Calculated values of densities of states near the Fermi level for crystals that contain silicon

We calculated the densities of states near the Fermi level of 9 crystals that contain silicon with TPSS, using VASP, and collect the results in the table below. Prior to these calculations, the crystal structures were relaxed with PBE. The mean atomic mass listed in the table is not a calculated quantity but follows directly from the chemical formula.

```
crystal            DOS within 0.2 eV of the Fermi level (states/eV per atom)  mean atomic mass (u)
Ta3Si5Ge (Cm)                                                          0.280                    84
Ti4Si3Ge (P2/m)                                                        0.524                    44
ZrCo2Si6 (P-3m1)                                                       0.301                    42
LiCuSi2B2 (P-3m1)                                                      0.163                    25
CoNi2IrSi4 (Pm)                                                        0.359                    60
TaWSiC (R3m)                                                           0.710                   101
Hf2VMoSi4 (Pmmm)                                                       0.792                    77
CoAuSi2 (Pmn2_1)                                                       0.346                    78
PdPtSi2 (P2_1/m)                                                       0.265                    89
```

The highest density of states near the Fermi level in the table belongs to Hf2VMoSi4 (0.792 states/eV per atom) and the lowest density of states near the Fermi level to LiCuSi2B2 (0.163 states/eV per atom). We find no evident connection between the density of states near the Fermi level and the mean atomic mass for this set of crystals.